## Crystals of space group Ima2 that contain sulfur: density, volume per atom and lattice parameter b

We calculated the density, volume per atom and lattice parameter b of 6 crystals of space group Ima2 that contain sulfur with PBEsol, using GPAW 26.7.0, and collect the values below. The mean atomic mass is not a result of the calculations. It follows directly from the formula.

```json
[
  {"crystal": "TiCrCuS4", "mean atomic mass (u)": 41.66, "density (g/cm³)": 4.103, "volume per atom (Å³)": 16.9, "b (Å)": 9.77},
  {"crystal": "GeSnSeS3", "mean atomic mass (u)": 61.08, "density (g/cm³)": 4.606, "volume per atom (Å³)": 22.0, "b (Å)": 10.12},
  {"crystal": "WSnSeS3", "mean atomic mass (u)": 79.62, "density (g/cm³)": 5.651, "volume per atom (Å³)": 23.4, "b (Å)": 10.81},
  {"crystal": "PtSnSeS3", "mean atomic mass (u)": 81.49, "density (g/cm³)": 5.982, "volume per atom (Å³)": 22.6, "b (Å)": 10.16},
  {"crystal": "CdHgS2", "mean atomic mass (u)": 94.28, "density (g/cm³)": 6.237, "volume per atom (Å³)": 25.1, "b (Å)": 8.28},
  {"crystal": "In2TeS", "mean atomic mass (u)": 97.32, "density (g/cm³)": 5.891, "volume per atom (Å³)": 27.4, "b (Å)": 8.10}
]
```

- In most pairs of crystals, the one with the higher mean atomic mass also has the larger volume per atom.
- An exception appears between PtSnSeS3 (mean atomic mass 81.49 u, volume per atom 22.6 Å³) and WSnSeS3 (mean atomic mass 79.62 u, volume per atom 23.4 Å³). The mean atomic mass is higher for PtSnSeS3, but its volume per atom is smaller.
- The volume per atom spans from 16.9 Å³ for TiCrCuS4 to 27.4 Å³ for In2TeS.

Whether each of these crystals can actually be made is not settled by such calculations, and some are known only on paper.